# Band gap, density, maximum zone-centre phonon frequency without LO shift and mean nearest-neighbour distance for crystals that contain germanium

GPAW 26.7.0 calculations with rSCAN gave the band gap, density, maximum zone-centre phonon frequency without LO shift and mean nearest-neighbour distance of the 9 crystals that contain germanium tabulated below.

| crystal | structure | band gap (eV) | density (g/cm³) | max. phonon at Γ, no LO shift (cm⁻¹) | mean nearest-neighbour distance (Å) |
|---|---|---|---|---|---|
| TiNiGe | half-Heusler | 0.753 | 6.735 | 288 | 2.4300 |
| TiPdGe | half-Heusler | 0.751 | 7.295 | 250 | 2.5598 |
| HfPdGe | half-Heusler | 0.666 | 10.485 | 204 | 2.6395 |
| SiGe | wurtzite | 0.664 | 3.907 | 416 | 2.4003 |
| Si3Ge5 | P-43m | 0.631 | 4.271 | 411 | 2.4129 |
| GeTe | R3m | 0.602 | 5.961 | 161 | 2.8083 |
| SiGe | Pmma | 0.591 | 3.908 | 487 | 2.3872 |
| PtGe | zinc blende | 0.000 | 10.313 | 231 | 2.4101 |
| GePb | zinc blende | 0.000 | 7.291 | 184 | 2.7456 |

SiGe (Pmma) has the highest maximum zone-centre phonon frequency without LO shift in the table (487 cm⁻¹), GeTe the lowest maximum zone-centre phonon frequency without LO shift (161 cm⁻¹). Where the maximum zone-centre phonon frequency without LO shift is higher, the mean nearest-neighbour distance is mostly smaller. TiNiGe and PtGe run against the tendency. TiNiGe has the higher maximum zone-centre phonon frequency without LO shift, 288 cm⁻¹ against 231 cm⁻¹, yet the larger mean nearest-neighbour distance, 2.4300 Å against 2.4101 Å. Crystals that contain silicon (3 in the table) average 438 cm⁻¹ in maximum zone-centre phonon frequency without LO shift, the remaining ones 220 cm⁻¹.